Tabulated elastic constant C13 and static permittivity for crystals of two elements

The table below lists the elastic constant C13 and static permittivity of 7 crystals of two elements. All values were calculated with r2SCAN+D3(BJ)-ATM using the unnamed plane-wave code.

```
crystal  structure  C13 (GPa)  static relative permittivity
GeO2        rutile      181.5                          12.7
SiO2        rutile      197.1                          10.4
Al2O3         R-3c      122.3                           9.8
AlP       wurtzite       45.8                           9.5
ZnCl2         R-3m        7.9                           8.6
CdCl2         R-3m       10.4                           6.4
MgCl2         R-3m        7.1                           5.2
```

The elastic constant C13 ranges from 7.1 GPa for MgCl2 to 197.1 GPa for SiO2. In general, a higher static permittivity is accompanied by a higher elastic constant C13, although the relation is not strict. An exception is provided by GeO2 and SiO2. The static permittivity is higher for GeO2, at 12.7 compared with 10.4, yet the elastic constant C13 of GeO2 is lower, at 181.5 GPa compared with 197.1 GPa.